Values of formation energy, band gap and effective electron mass for crystals of space group Pmm2 that contain oxygen

The 9 crystals of space group Pmm2 that contain oxygen below are listed with their formation energy, band gap and effective electron mass, computed by PBEsol in VASP.

| crystal | formation energy (eV/atom) | band gap (eV) | electron mass (mₑ) |
|---|---|---|---|
| Na2MgGeO4 | -1.90 | 0.3 | 0.26 |
| Ba3SrSn4O12 | -2.31 | 1.2 | 0.27 |
| RbScSeO | -1.94 | 0.6 | 0.42 |
| NaLuHf2O6 | -3.27 | 3.1 | 0.43 |
| Zr3GeO8 | -3.00 | 2.1 | 0.49 |
| Sr2ZrHfO6 | -3.42 | 3.5 | 0.57 |
| BaSrHfTiO6 | -3.36 | 2.5 | 0.63 |
| ZrTi2SnO8 | -2.79 | 2.3 | 0.94 |
| Sr2NbSbO6 | -2.46 | 0.5 | 1.88 |

Of the crystals listed, Sr2ZrHfO6 has the largest band gap (3.5 eV) and Na2MgGeO4 the smallest (0.3 eV). A larger band gap mostly goes with a lower formation energy in these crystals. A deviation: Ba3SrSn4O12 has band gap 1.2 eV and formation energy -2.31 eV/atom, while Sr2NbSbO6 has band gap 0.5 eV and formation energy -2.46 eV/atom. Although the band gap of Ba3SrSn4O12 is larger, its formation energy is higher. For the 3 members that contain hafnium, the mean band gap is 3.0 eV. For all other members it is 1.2 eV.